The 8 crystals of space group Pmmm in the table below are compared by their density, bulk modulus and Young's modulus, which were computed with LAMMPS at the EAM level. These calculations cannot tell whether every one of these crystals can be produced, and some of them are known only as hypothetical structures.

| crystal | density (g/cm³) | bulk modulus (GPa) | Young's modulus (GPa) |
|---|---|---|---|
| AlCoNiPt | 10.857 | 158.63 | 126 |
| Fe2Co3Au3 | 13.627 | 164.28 | 131 |
| FeCo2Pd | 9.461 | 167.29 | 135 |
| Fe4CoNiPt2 | 12.773 | 168.10 | 115 |
| Fe2CoNi2Pd2Pt | 11.496 | 169.36 | 143 |
| Fe2PdPt | 13.190 | 187.17 | 157 |
| AuPd3Pt | 15.594 | 200.69 | 135 |
| CoNi8Pt3 | 13.411 | 208.67 | 184 |

There is a tendency in the table for a higher bulk modulus to go together with a higher Young's modulus, even if not every crystal fits it. An example that breaks the trend is Fe4CoNiPt2, whose bulk modulus of 168.10 GPa is higher than the 164.28 GPa of Fe2Co3Au3, but whose Young's modulus of 115 GPa is lower than the 131 GPa of Fe2Co3Au3. Of all the crystals in the table, CoNi8Pt3 has the highest Young's modulus at 184 GPa, while Fe4CoNiPt2 has the lowest Young's modulus at 115 GPa. In terms of bulk modulus, Fe4CoNiPt2 and Fe2CoNi2Pd2Pt are almost the same (168.10 GPa against 169.36 GPa), whereas their Young's modulus is clearly different (115 GPa against 143 GPa).